Calculated volumes per atom of crystals of space group Cmmm that contain silicon

Calculations with PBE in SIESTA gave the volumes per atom of 18 crystals of space group Cmmm that contain silicon, which are collected in the table below. No calculation was needed for the mean atomic mass, which was derived from the formula of each crystal.

```
crystal	mean atomic mass (u)	volume per atom (Å³)
HfSi2SnO8	40	10.453
Co3NiSi8	38	13.012
Co3RuSi8	42	13.561
TaWSi4	80	14.221
NbSi	60	15.951
Si2GeSnO8	31	9.725
ZrHfCo4Si4	62	13.555
Ni3IrSi8	49	14.112
VCo3Si8	38	13.695
TiSiO4	23	9.391
SiGeO4	27	9.016
Ni5Si3	47	11.058
HfWSi4	79	14.902
SiGeSn2O8	39	10.936
HfSiSe4	87	24.273
SnSiO4	35	10.437
ZrHfTi6Si8	49	15.521
ZrHfTi4V2Si8	49	15.118
```

A higher mean atomic mass was usually found in the crystals whose volume per atom was larger. Compared with Ni5Si3, VCo3Si8 had a larger volume per atom, 13.695 Å³ against 11.058 Å³, and yet a lower mean atomic mass, 38 u against 47 u, contrary to the tendency. The 6 crystals that contain oxygen had a mean volume per atom of 9.993 Å³, compared with 14.915 Å³ for the others.

As is usual for PBE, the volumes were expected to be slightly too large and the densities therefore slightly too low.